# Table of density of states near the Fermi level and work function: films that contain nickel

The table gives density of states near the Fermi level and work function for 19 films that contain nickel, calculated with PBEsol in VASP 6.6.1.

| crystal | crystal structure | film | DOS within 0.2 eV of the Fermi level (states/eV per atom) | work function (eV) |
|---|---|---|---|---|
| FeNiPd(010) | Imm2 | 3.5 Å | 1.32 | 4.69 |
| Ni2Pd4Si3(010) | Amm2 | 21.2 Å | 0.26 | 4.81 |
| Fe3NiSi4(001) | – | 9 Å, Ni at the surface | 0.55 | 4.71 |
| NiAs(010) | Cmc2_1 | 16.2 Å | 0.50 | 4.92 |
| NiCuRu2(11-20) | R-3m | 3.9 Å | 1.71 | 4.52 |
| Al2NiPt(110) | P4/mmm | 10.5 Å | 0.41 | 4.85 |
| NiAg2Sn(100) | Pmn2_1 | 9.1 Å | 0.53 | 4.60 |
| Ni2Ir3W5(100) | – | 11 Å, Ni at the surface | 0.77 | 4.75 |
| ZnGaNi2(110) | – | 8 Å, Ga at the surface | 0.54 | 4.82 |
| CoNi2Si6(001) | Immm | 11.3 Å | 0.21 | 4.91 |
| VNi3(100) | I4/mmm | 3.5 Å | 1.55 | 4.93 |
| FeCo2Ni4(11-20) | R-3m | 6.1 Å | 1.21 | 4.52 |
| NiPdGe(100) | Pmn2_1 | 5.8 Å | 0.62 | 4.75 |
| FeNi3(311) | Cu3Au type | 4.2 Å | 1.07 | 4.80 |
| Ni5Pd(001) | P2/m | 6.1 Å | 1.91 | 5.16 |
| NiPd(100) | C2/m | 12.8 Å | 1.62 | 5.18 |
| CoNiSi4(100) | C2/m | 12.3 Å | 0.26 | 4.93 |
| FeNi4Pd2(100) | C2/m | 12.7 Å | 1.33 | 4.79 |
| NiS(001) | rock salt | 18.6 Å | 0.77 | 5.19 |

There is no clear relation between the density of states near the Fermi level and the work function in this table.